**Band gaps of crystals of space group P3m1 that contain oxygen**

Listed are 16 crystals of space group P3m1 that contain oxygen with their band gaps, as calculated with PW91 in SIESTA 5.4.2. Before the calculations, each structure was relaxed with PBEsol. The mean atomic mass is derived from the formula rather than computed.

```
crystal    mean atomic mass (u)  band gap (eV)
Ga2CO                      41.9           0.00
MgMnCdO3                   39.9           0.00
AlCuO2                     30.6           0.00
MgCdCuO3                   41.4           0.00
MgCdCoO3                   40.6           0.00
GaCuO2                     41.3           0.00
InCuO2                     52.6           0.00
MgCdSnO3                   50.6           0.32
Cd4SiGeO8                  48.5           1.08
SiSn2CO8                   33.8           1.13
SiGeSn4O8                  50.3           1.41
HfSiSn2O8                  47.7           2.73
ZrSiSn2O8                  40.4           2.76
TiSiSn2O8                  36.8           2.89
Mg4SiGeO8                  23.3           3.98
LaYO3                      55.2           4.04
```

No clear link between the mean atomic mass and the band gap appears here. The mean atomic mass of MgCdCoO3 (40.6 u) is close to that of ZrSiSn2O8 (40.4 u), yet their band gap differs clearly, 0.00 eV against 2.76 eV. Of the crystals listed, 7 contain silicon. Their mean band gap is 2.28 eV, compared with 0.48 eV for the others.